Computed band gap, ionisation energy and electron affinity for films that contain phosphorus

This table brings together 15 films that contain phosphorus and their band gap, ionisation energy and electron affinity. The numbers come from LDA calculations run in GPAW. The structures used here come from an earlier relaxation with PBE.

| crystal | crystal structure | film | band gap (eV) | ionisation energy (eV) | electron affinity (eV) |
|---|---|---|---|---|---|
| GaAlP2(11-20) | P3m1 | 3.9 Å | 1.995 | 6.1 | 4.1 |
| AlP(110) | zinc blende | 7.8 Å | 1.367 | 5.9 | 4.6 |
| AlGa3AsP3(010) | Cm | 3.9 Å | 1.853 | 5.8 | 4.0 |
| AlIn2AsP2(11-20) | P3m1 | 4.2 Å | 1.838 | 5.7 | 3.9 |
| AlInP2(11-20) | R3m | 8.1 Å | 1.452 | 5.6 | 4.2 |
| Ga2PN(11-20) | P3m1 | 7.1 Å | 0.992 | 5.5 | 4.6 |
| AlGa2As2P(010) | Imm2 | 6.0 Å | 0.430 | 5.5 | 5.1 |
| Si2P2O(010) | Cmc2_1 | 6.4 Å | 1.039 | 5.4 | 4.4 |
| Ga4As3P(010) | Cm | 4.0 Å | 1.610 | 5.4 | 3.8 |
| Ga4SbAsP2(11-20) | – | 8 Å, As at the surface | 1.183 | 5.4 | 4.2 |
| InP(110) | zinc blende | 8.4 Å | 1.171 | 5.4 | 4.2 |
| GaIn2AsP2(100) | Imm2 | 6.2 Å | 0.599 | 5.3 | 4.8 |
| In2AsP(11-20) | R3m | 8.6 Å | 0.962 | 5.2 | 4.2 |
| In2SbP(11-20) | P3m1 | 8.9 Å | 0.888 | 5.2 | 4.3 |
| In3SbP2(11-20) | P3m1 | 8.7 Å | 0.826 | 5.1 | 4.3 |

As a rule of thumb, the electron affinity tends to be smaller where the band gap is larger. There are exceptions. Not all crystals follow this pattern. The band gap is larger for AlP(110) (1.367 eV) than for In2AsP(11-20) (0.962 eV), whereas the electron affinity of AlP(110) (4.6 eV) is larger than that of In2AsP(11-20) (4.2 eV). No crystal here goes above the electron affinity of AlGa2As2P(010), which is 5.1 eV, or below that of Ga4As3P(010), which is 3.8 eV.